### Crystals of three elements: density of states near the Fermi level and volume per atom

We look at 13 crystals of three elements. Their density of states near the Fermi level and volume per atom were calculated with rSCAN. The code was VASP. The mean atomic mass is not a calculated result. It follows from the formula.

| crystal | mean atomic mass (u) | DOS within 0.2 eV of the Fermi level (states/eV per atom) | volume per atom (Å³) |
|---|---|---|---|
| LiPtF6 (R-3) | 39.50 | 0.9 | 11.624 |
| Al2NiRh (Heusler) | 53.89 | 0.6 | 12.599 |
| Nb3MoN4 (P-6m2) | 53.84 | 0.3 | 10.463 |
| NaFeAs (P4/nmm) | 51.25 | 0.5 | 17.142 |
| HfTaN2 (P-6m2) | 96.86 | 0.3 | 10.990 |
| Al5CuPt2 (Pm) | 73.58 | 0.3 | 14.662 |
| Al2NiPt (Heusler) | 76.93 | 0.4 | 13.161 |
| LiAl2Pd (Heusler) | 41.83 | 0.2 | 13.909 |
| Al2CoCu (P-6m2) | 44.11 | 0.3 | 12.656 |
| LiRh2Si2 (P4/mbm) | 53.79 | 0.2 | 13.432 |
| LiAl2Ir (Heusler) | 63.28 | 0.4 | 13.484 |
| LiAl2Rh (Heusler) | 40.95 | 0.3 | 13.421 |
| TiMoN2 (Pmm2) | 42.96 | 0.1 | 9.774 |

The largest volume per atom in the table belongs to NaFeAs. The smallest belongs to TiMoN2. Is density of states near the Fermi level related to volume per atom in this table? Not in any clear way.